Density of states near the Fermi level and Fermi velocity for crystals of three elements, as calculated

The table below lists the density of states near the Fermi level and Fermi velocity of 11 crystals of three elements, all calculated with LAK in VASP 6.6.1. The atomic positions and cell shapes come from an earlier relaxation with r2SCAN.

```
crystal     structure  DOS within 0.2 eV of the Fermi level (states/eV per atom)  mean Fermi velocity (×10⁵ m/s)
Cd2AsI          P-6m2                                                      0.167                            4.43
NiPtMo2          Pmm2                                                      0.725                            3.65
NaTiO2            R3m                                                      0.491                            3.14
TiInNi2       Heusler                                                      0.815                            3.05
Ac2ZnGe       Heusler                                                      0.699                            4.51
AgPtMo2          Pmm2                                                      0.505                            4.52
Ac2ZnPb       Heusler                                                      0.777                            4.50
InCuGe   half-Heusler                                                      0.199                            8.78
Ac2ZnSn       Heusler                                                      0.712                            4.39
Ti2SeS           Imm2                                                      0.161                            2.50
AlMoN2          P-3m1                                                      0.280                            6.36
```

In this table, the Fermi velocity and the density of states near the Fermi level show no clear relation to each other. The Fermi velocity is highest for InCuGe, at 8.78 ×10⁵ m/s, and lowest for Ti2SeS, at 2.50 ×10⁵ m/s.